# A worked example: transverse speeds of sound in crystals that contain magnesium

We calculated the transverse speeds of sound of 11 crystals that contain magnesium with PET-OMAD-S, running the calculations in UPET. The table gathers the results. Note the difference in origin: the mean atomic mass follows from the formula, not from the calculations.

```
crystal	mean atomic mass (u)	transverse speed of sound (km/s)
Na5Mg (P-62m)	23	1.853
MgAl4GeN6 (Cm)	24	5.295
Na2Mg3P2S (P4/mmm)	27	3.549
MgS (NiAs type)	28	3.981
Mg2SiSnN4 (Pc)	31	4.247
MgBe3Se4 (P-43m)	46	2.951
MgWS4 (P2/c)	56	2.022
MgZn3Se4 (Cc)	67	2.161
Mg6Bi3Sb (Cm)	89	1.704
MgCd6Te6Se (Cm)	110	1.538
MgHg (CsCl type)	112	1.277
```

Of all the crystals listed, MgAl4GeN6 has the highest transverse speed of sound and MgHg the lowest transverse speed of sound, with 5.295 km/s and 1.277 km/s. A crystal with a higher mean atomic mass will, more often than not, have a lower transverse speed of sound. The trend breaks for Mg2SiSnN4 and Na5Mg: Mg2SiSnN4 has a higher mean atomic mass (31 u, against 23 u for Na5Mg), but the transverse speed of sound of Mg2SiSnN4 is higher, at 4.247 km/s against 1.853 km/s.